Here are distance to the site's neighbours and change in volume per atom for 14 point defects in crystals that contain aluminium. None of these are measured. They were calculated with MACE-MPA-0 in MACE 0.3.16.

\begin{tabular}{lrrrr}
\hline
crystal & crystal structure & defect & mean distance to neighbours (Å) & change in volume (\%) \\
\hline
Al6CuPt & P4/mmm & In-doped, cell of 32 atoms & 2.95 & 1.8 \\
Al7Ni & I4/mmm & 14.3\% Ga & 2.88 & 1.1 \\
GaAlP2 & R3m & Zn-doped, cell of 28 atoms & 2.39 & 0.2 \\
Al2PN & R-3m & Se-doped, cell of 28 atoms & 2.65 & 5.7 \\
Ti3AlC2 & P6\_3/mmc & N-doped, cell of 48 atoms & 2.13 & -0.4 \\
Y2AlSi2 & Immm & 25\% In & 2.74 & 1.9 \\
AlIn3Sb3As & Pmmm & 8.33\% Cd & 3.08 & -0.2 \\
AlGa5As6 & Pm & Si-doped, cell of 24 atoms & 2.43 & -1.2 \\
AlGaB4N6 & P3m1 & Pb-doped, cell of 48 atoms & 2.07 & 3.3 \\
Al2Ni & CdI2 type & 12.5\% Cd & 2.65 & 4.2 \\
AlGa2InSb4 & Pm & Hg-doped, cell of 32 atoms & 2.80 & -0.1 \\
Ti4Al3Ga & Pmmm & Nb-doped, cell of 32 atoms & 2.84 & 0.2 \\
Al2Ni3 & P4/mmm & Pd-doped, cell of 40 atoms & 2.68 & 1.0 \\
TiAl4Mo & Amm2 & 25\% W, −1\% biaxial strain in the (010) plane & 2.80 & -0.2 \\
\hline
\end{tabular}

In this table, distance to the site's neighbours and change in volume per atom show no clear relation.